### Notes on density, minimum optical phonon frequency and maximum zone-centre phonon frequency without LO shift of crystals of three elements

This table holds the density, minimum optical phonon frequency and maximum zone-centre phonon frequency without LO shift of 8 crystals of three elements, calculated with PET-MAD-S 1.6 in UPET.

```
crystal,density (g/cm³),min. optical phonon at Γ (cm⁻¹),"max. phonon at Γ, no LO shift (cm⁻¹)"
Cd3Pt2Sn (R3m),10.8,42,155
Pd8PI (P-4),10.2,47,321
Li2AuBi (F-43m),9.1,76,277
HfTiC2 (Pmmn),9.1,129,675
InBSb2 (P3m1),6.0,47,540
SrZnF4 (Cmc2_1),4.6,64,487
ZrSiC2 (P-4m2),4.5,263,726
TiSiN (I-4m2),4.4,-381,658
```

I get the highest density for Cd3Pt2Sn, at 10.8 g/cm³, and the lowest density for TiSiN, at 4.4 g/cm³. Sorting by density roughly reverses the order by maximum zone-centre phonon frequency without LO shift, since higher densities tend to come with lower maximum zone-centre phonon frequencies without LO shift. I note HfTiC2 against SrZnF4 as an exception: the density is 9.1 g/cm³ vs. 4.6 g/cm³, so the density of HfTiC2 is higher, while its maximum zone-centre phonon frequency without LO shift, 675 cm⁻¹, is higher than the 487 cm⁻¹ I get for SrZnF4. Reading the phonon table: any frequency given with a minus sign is really an imaginary one. A structure with such a mode is not stable in this form.